**Table of density, mean nearest-neighbour distance and minimum optical phonon frequency for crystals that contain magnesium**

The following values of density, mean nearest-neighbour distance and minimum optical phonon frequency were obtained from MACE-MPA-0 calculations in MACE for 9 crystals that contain magnesium. The mean atomic mass is given by the formula of each crystal and does not come from the calculations.

| crystal | structure | density (g/cm³) | mean nearest-neighbour distance (Å) | min. optical phonon at Γ (cm⁻¹) | mean atomic mass (u) |
|---|---|---|---|---|---|
| Mg3SiSe | P3m1 | 2.6 | 2.653 | 57.99 | 36 |
| Mg3BeO4 | Cm | 2.8 | 1.826 | -148.77 | 18 |
| MgSnAs2 | Ima2 | 3.4 | 2.590 | -86.37 | 73 |
| Mg2CrO4 | I4/mmm | 3.6 | 1.904 | -193.53 | 24 |
| LaMgAlO4 | Aem2 | 4.4 | 1.920 | -90.76 | 36 |
| MgNb2S4 | Pnnm | 4.4 | 2.489 | 58.19 | 48 |
| BaMgSe2 | R-3m | 4.7 | 2.970 | 94.46 | 80 |
| Ca2MgOsO6 | Fm-3m | 5.4 | 2.102 | -204.44 | 39 |
| MgCd2PbO4 | Amm2 | 6.1 | 2.153 | -27.87 | 65 |

On the whole, a larger mean nearest-neighbour distance goes together with a higher minimum optical phonon frequency in this table. An exception is found in Ca2MgOsO6 and Mg3BeO4: although the mean nearest-neighbour distance of Ca2MgOsO6 is larger (2.102 Å against 1.826 Å), its minimum optical phonon frequency is lower than that of Mg3BeO4 (-204.44 cm⁻¹ against -148.77 cm⁻¹).

The minimum optical phonon frequency is highest for BaMgSe2, at 94.46 cm⁻¹, and lowest for Ca2MgOsO6, at -204.44 cm⁻¹. Averaged over the 5 crystals that contain oxygen, the minimum optical phonon frequency is -133.07 cm⁻¹. For the remaining crystals the mean is 31.07 cm⁻¹.

The table reports phonon frequencies, with imaginary frequencies written as negative values. An imaginary frequency signifies that this form of the structure is not stable.